**Computed net spin moments per atom across crystals that contain sodium**

For 20 crystals that contain sodium we calculated the net spin moments per atom with HSE06 in VASP, and the results are in the table below. All geometries were relaxed with PBE beforehand. Keep in mind that the mean atomic mass is worked out from the formula alone.

```
crystal       structure  net moment per atom (μB)  mean atomic mass (u)
NaMnF4           P2_1/c                      0.67                  25.7
Na2TiNiO4          P2/m                      0.25                  27.1
K2NaFeF6          Fm-3m                      0.50                  27.1
NaFeO2             C2/m                      0.00                  27.7
NaZr2CoF11         C2/m                      0.20                  31.6
NaVP2S7              C2                      0.18                  32.8
NaCrP2S7             C2                      0.27                  32.9
Rb2NaFeF6         Fm-3m                      0.50                  36.4
Na2Ti3Cl8          R-3m                      0.46                  36.4
Na4IrO4            I4/m                      0.33                  38.7
NaNiCuS2           P3m1                      0.38                  41.9
NaZr2CoCl11        C2/m                      0.20                  43.6
Cs2NaFeF6         Fm-3m                      0.50                  45.9
NaMn2InS4         I-42m                      0.00                  47.0
NaLi2CuMoSe4      P-42m                      0.22                  56.9
NaLiMn2Se4           Pm                      1.00                  57.0
NaCrSe2            C2/m                      0.00                  58.2
NaMn2InSe4        I-42m                      0.00                  70.4
NaLiMn2Te4           Pm                      1.00                  81.3
NaMn2InTe4        I-42m                      0.00                  94.8
```

The mean atomic mass and the net spin moment per atom show no obvious trend against each other in this set. Averaged over the 3 crystals that contain lithium, the net spin moment per atom is 0.74 μB. For the rest it is 0.26 μB. For NaLi2CuMoSe4 and NaLiMn2Se4 the mean atomic mass is nearly the same (56.9 u vs. 57.0 u), but the net spin moment per atom differs noticeably (0.22 μB vs. 1.00 μB).